# Results for crystals of space group I-4: density, volume per atom and formation energy

The density, volume per atom and formation energy shown here for 7 crystals of space group I-4 come from MS1 calculations run in VASP 6.6.1.

```
crystal	density (g/cm³)	volume per atom (Å³)	formation energy (eV/atom)
Be2SiSnAs4	4.7	20.658	-0.2461
Be2SiSnSb4	5.1	26.414	0.0481
Cd2SiGeP4	4.2	21.964	-0.1606
Si9C	2.5	17.720	0.0711
Si9Ge	2.6	20.437	0.0067
Si9Sn	2.9	21.389	0.0580
Cd2SnPbP4	5.3	26.533	0.0122
```

- Of all entries, Cd2SnPbP4 has the highest density, at 5.3 g/cm³, and Si9C the lowest, at 2.5 g/cm³.
- The table shows a tendency for a higher density to go along with a larger volume per atom.
- Be2SiSnAs4 and Cd2SiGeP4 go against this tendency. The density of Be2SiSnAs4 is higher (4.7 g/cm³ against 4.2 g/cm³), but its volume per atom is smaller (20.658 Å³ against 21.964 Å³).
- The density follows from dividing the mean atomic mass (in u) by the volume per atom (in Å³) and multiplying the result by 1.6605 to obtain g/cm³.
- A mean density of 4.5 g/cm³ is found for the 4 crystals that contain tin, against 3.1 g/cm³ for the others.